Computed net spin moments per atom across crystals that contain arsenic

The table lists the net spin moments per atom of 12 crystals that contain arsenic, calculated with r2SCAN+rVV10 in VASP. Before these calculations, all structures had been relaxed with PBE. Mean atomic masses are taken from the formulas, while all other values are calculated.

```
crystal      structure  net moment per atom (μB)  mean atomic mass (u)
MnAs2O6          P-31m                       0.6                  33.4
FeAsO3             R3m                       1.0                  35.8
Cr2AsP           P-6m2                       1.3                  52.5
Mn2AsCl          P-6m2                       0.0                  55.1
MnCuAs          P4/nmm                       0.0                  64.5
FeAs              Pnma                       0.0                  65.4
CoAs              Pnma                       0.2                  66.9
EuFe2AsP          I4mm                       2.1                  73.9
MnAgAs          P4/nmm                       0.0                  79.2
Mn2Cd2AsPI2       P3m1                       1.1                  86.8
MnCdAsI           P3m1                       1.2                  92.3
MnAuAs          P4/nmm                       0.0                 108.9
```

The data give no sign of a clear connection between mean atomic mass and net spin moment per atom. The mean net spin moment per atom is 1.5 μB among the 3 crystals that contain phosphorus and 0.3 μB among the others.